**Calculated ionisation energy, electron affinity and band gap of sheets that contain sulfur**

Below, 10 sheets that contain sulfur are listed together with their ionisation energy, electron affinity and band gap. All values were computed in GPAW with MS2. The calculations were performed on structures relaxed beforehand with PBE+D3(BJ).

```
crystal                    form  ionisation energy (eV)  electron affinity (eV)  band gap (eV)
PtS2                   4 layers                   5.433                    4.83           0.60
MoS2     turned 180°, S over Mo                   5.626                    4.32           1.30
WS2                single layer                   5.838                    3.87           1.97
GaInSeS                3 layers                   5.860                    4.58           1.28
Al2SeS                 3 layers                   5.961                    4.09           1.87
GaS         parallel, S over Ga                   6.172                    3.89           2.29
HfS2                   5 layers                   6.474                    5.28           1.19
InS                single layer                   6.604                    4.39           2.21
GaSBr                  2 layers                   6.654                    4.87           1.78
SnS2        parallel, S over Sn                   7.016                    5.27           1.74
```

Among these crystals, GaS has the largest band gap (2.29 eV) and PtS2 the smallest band gap (0.60 eV). A larger band gap is, for most entries, accompanied by a smaller electron affinity. One exception concerns InS and Al2SeS. The band gap is larger for InS (2.21 eV) than for Al2SeS (1.87 eV), whereas the electron affinity is larger for InS (4.39 eV) than for Al2SeS (4.09 eV).